Fermi velocity and density of states near the Fermi level for a set of crystals of space group P4/mmm

This table holds calculated Fermi velocity and density of states near the Fermi level for 10 crystals of space group P4/mmm. The method is TPSS, the program VASP. The crystal structures come from an earlier relaxation with r2SCAN. Mean atomic masses are taken from the formulas, not from the calculations.

| crystal | mean Fermi velocity (×10⁵ m/s) | DOS within 0.2 eV of the Fermi level (states/eV per atom) | mean atomic mass (u) |
|---|---|---|---|
| InAg2Au | 12.2 | 0.3 | 132 |
| Pt2SeS | 10.5 | 0.5 | 125 |
| InAuPd2 | 6.3 | 0.2 | 131 |
| Zr2TiAl | 3.2 | 1.1 | 64 |
| TiTaRu2 | 3.3 | 0.8 | 108 |
| TiNbRu2 | 3.5 | 0.7 | 86 |
| Zr2TiIn | 2.8 | 1.0 | 86 |
| TiAlRu2 | 3.9 | 0.6 | 69 |
| TaRu | 4.9 | 1.0 | 141 |
| Zr2TiZn | 2.6 | 1.2 | 74 |

Of all entries, InAg2Au has the highest Fermi velocity (12.2 ×10⁵ m/s) and Zr2TiZn the lowest (2.6 ×10⁵ m/s). Density of states near the Fermi level and Fermi velocity tend to move in opposite directions, a higher density of states near the Fermi level mostly paired with a lower Fermi velocity. Against this tendency, TaRu has a higher density of states near the Fermi level than TiNbRu2 (1.0 states/eV per atom against 0.7 states/eV per atom) and yet a higher Fermi velocity (4.9 ×10⁵ m/s against 3.5 ×10⁵ m/s).